Calculations with r2SCAN in the unnamed code gave the basal-plane product of resistivity and mean free path and elastic constant C11 of 9 crystals of three elements. The table below shows the results.

| crystal | structure | basal-plane product of resistivity and mean free path (×10⁻¹⁶ Ω m²) | C11 (GPa) |
|---|---|---|---|
| NbWSi4 | P4/mmm | 17.27 | 344.01 |
| TiMoSi | P3m1 | 13.51 | 179.18 |
| ZrTaSi2 | R-3m | 13.50 | 223.49 |
| In2SbP | R-3m | 11.51 | 100.70 |
| TiNb2Al | P4/mmm | 9.17 | 164.72 |
| TaW2Mo | P4mm | 8.92 | 482.78 |
| WMoC | R3m | 7.54 | 516.88 |
| Ta2NbC3 | I4/mmm | 6.84 | 639.04 |
| CuIr2W | P4/mmm | 5.35 | 516.55 |

The table shows a tendency. The higher the elastic constant C11, the smaller the basal-plane product of resistivity and mean free path, in most cases. The tendency does not hold for NbWSi4 and In2SbP. The elastic constant C11 of NbWSi4 is higher: 344.01 GPa against 100.70 GPa. But its basal-plane product of resistivity and mean free path is larger: 17.27 ×10⁻¹⁶ Ω m² against 11.51 ×10⁻¹⁶ Ω m².

The lowest elastic constant C11 is found for In2SbP, with 100.70 GPa. The highest is found for Ta2NbC3, with 639.04 GPa. The 4 crystals that contain tungsten have a mean elastic constant C11 of 465.05 GPa. The others have a mean of 261.43 GPa.